### Table of minimum optical phonon frequency, bulk modulus, Young's modulus and elastic constant C44 for crystals of space group P-4m2

For 17 crystals of space group P-4m2, minimum optical phonon frequency, bulk modulus, Young's modulus and elastic constant C44 were calculated with MACE-MPA-0 using MACE 0.3.16. The results are listed below.

```
crystal	min. optical phonon at Γ (cm⁻¹)	bulk modulus (GPa)	Young's modulus (GPa)	C44 (GPa)
TiCo3Ru3Mo	120	226.99	265.6	126.2
AlInB2N4	130	221.93	283.2	112.0
CrFe2Co2Ni7	112	203.58	275.1	136.2
MnFeCo2Ni4	149	185.26	249.3	134.0
FeCo3Cu3Mo	114	170.45	202.9	107.8
Fe2Ni3Au3	66	161.57	138.8	67.7
Mn2Ni3Pd3	103	156.95	180.2	93.2
Fe3Co2Cu7	91	146.20	159.3	95.3
Sc2AlInN4	97	137.63	125.5	56.7
Al2AsP	127	91.73	106.8	55.1
LiMg2In2Pd3	61	80.51	83.3	54.2
GaAlAs2	93	73.80	88.7	47.1
In3AgSe2N2	26	72.23	60.3	21.2
Pt2IN	51	71.00	49.2	13.3
MgZn2HgTe4	30	38.08	41.3	21.6
Ge2SnPb	38	36.43	39.1	19.2
Li2VSe2	88	27.55	33.1	11.4
```

Crystals with a higher minimum optical phonon frequency mostly have a higher Young's modulus as well. Al2AsP and Mn2Ni3Pd3 run against this tendency. Al2AsP has the higher minimum optical phonon frequency, 127 cm⁻¹ against 103 cm⁻¹, yet its Young's modulus is lower: 106.8 GPa against 180.2 GPa.